Calculations with PBEsol in VASP 6.6.1 were carried out for 6 crystals of space group Pn-3m, and the resulting elastic constant C12, effective electron mass, effective hole mass and lattice parameter a are tabulated below.

```
crystal  C12 (GPa)  electron mass (mₑ)  hole mass (mₑ)   a (Å)
Cu2O         125.1                 0.9            0.35  4.2321
Au2S          80.0                 0.2            0.40  5.2355
Cu2S          74.6                 0.2            0.47  4.8763
Au2Se         65.0                 0.3            0.60  5.5014
Ag2S          54.0                 0.4            0.54  5.3259
Ag2Se         44.5                 0.3            0.71  5.5897
```

Crystals with a higher elastic constant C12 tend to have a smaller effective hole mass. This does not hold for Au2Se and Ag2S. The elastic constant C12 of Au2Se is higher, 65.0 GPa against 54.0 GPa, while its effective hole mass is larger, 0.60 mₑ against 0.54 mₑ.